## Point defects in crystals that contain selenium compared by change in volume per atom and distance to the site's neighbours

The table below lists the change in volume per atom and distance to the site's neighbours of 12 point defects in crystals that contain selenium. I calculated all values with SevenNet-0+D3(BJ) in SevenNet.

| crystal | crystal structure | defect | change in volume (%) | mean distance to neighbours (Å) |
|---|---|---|---|---|
| GaIn3Se4 | P3m1 | 16.7% Ge | -2.48 | 2.532 |
| Ga4TeSe2S | P3m1 | Si-doped, cell of 32 atoms | -0.76 | 2.509 |
| InSe | P6_3/mmc | Cl-doped, cell of 32 atoms | -0.54 | 2.733 |
| ZnSe2 | Pa-3 | Cl-doped, cell of 24 atoms | 0.12 | 2.643 |
| MoTeSe | P6_3mc | As-doped, cell of 24 atoms | 0.20 | 2.553 |
| GaIn3Se2S2 | P3m1 | 16.7% Pb | 0.41 | 2.869 |
| Ga8Se5S3 | P3m1 | As-doped, cell of 48 atoms | 0.71 | 2.412 |
| W3Se2S4 | Cm | 8.33% Cl | 0.81 | 2.511 |
| TiSn2Se6 | P-3m1 | Bi-doped, cell of 36 atoms | 0.93 | 2.837 |
| GaSe | P-6m2 | Te-doped, cell of 32 atoms | 1.18 | 2.627 |
| Al4Se3S | P3m1 | 25% As | 1.67 | 2.391 |
| WMoSe4 | P-6m2 | Te-doped, cell of 24 atoms | 1.86 | 2.705 |

The largest change in volume per atom in the table belongs to Te-doped WMoSe4, at 1.86 %, and the smallest to GaIn3Se4 with 16.7% Ge, at -2.48 %. In this table I find no clear connection between the distance to the site's neighbours and the change in volume per atom. If I separate the 3 crystals that contain indium from the others, their mean change in volume per atom comes to -0.87 %, compared with 0.75 %.